## Table of band gap and effective hole mass for crystals that contain scandium

The table lists the band gap and effective hole mass of 8 crystals that contain scandium. All values were calculated with optB86b-vdW in VASP 6.6.1. The crystal structures had been relaxed with r2SCAN before these calculations.

| crystal | structure | band gap (eV) | hole mass (mₑ) |
|---|---|---|---|
| ScAlN2 | Cm | 0.8 | 0.5 |
| Sc3AlN4 | Pm | 1.0 | 0.4 |
| Sc3Al2InN6 | Cm | 1.3 | 0.6 |
| ScInN2 | Cm | 1.4 | 0.7 |
| ScZnInO4 | R3m | 1.8 | 2.0 |
| ScAlO3 | Imma | 3.5 | 1.3 |
| ScGaSiGeO7 | P1 | 4.0 | 2.9 |
| ScAl3O6 | Cm | 4.3 | 2.3 |

ScAl3O6 has the largest band gap in the table, at 4.3 eV. ScAlN2 has the smallest, at 0.8 eV. Crystals with a larger effective hole mass mostly have a larger band gap as well. The tendency has exceptions. Compare ScAlN2 with Sc3AlN4. The effective hole mass of ScAlN2 is larger, at 0.5 mₑ versus 0.4 mₑ. Its band gap, at 0.8 eV versus 1.0 eV, is smaller all the same. The 4 crystals that contain oxygen have a mean band gap of 3.4 eV. The others have a mean of 1.1 eV.